For 8 crystals of four elements, the volume per atom and maximum atomic spin moment were calculated with PBE+U, using VASP 6.6.1, and the results are collected in the table. The column of mean atomic mass comes from the formula, not from the calculations.

```
crystal              volume per atom (Å³)  mean atomic mass (u)  max. spin moment of an atom (μB)
Cs2SrV4O12 (P4/mmm)                  19.5                  39.4                               0.0
MnCrTl2F7 (Imma)                     16.7                  59.0                               4.7
NaV2InO6 (C2/c)                      16.3                  33.6                               0.0
BaSr2V6O18 (C222)                    15.8                  33.6                               0.0
NaMnCu2F7 (C2/c)                     13.1                  30.7                               4.7
VAlCo3O6 (Cm)                        11.4                  31.9                               2.6
YMn6NiO12 (C2/m)                     10.5                  33.5                               4.0
Li3Ni4SbO8 (C2/m)                     9.6                  31.6                               1.8
```

Crystals with a higher mean atomic mass tend to have a larger volume per atom as well. The mean atomic mass of YMn6NiO12 is higher than that of NaMnCu2F7, 33.5 u compared with 30.7 u, and still its volume per atom is smaller: 10.5 Å³ for YMn6NiO12, 13.1 Å³ for NaMnCu2F7.

Whether each of these crystals can actually be made is not something these calculations answer. Some of them exist only on paper.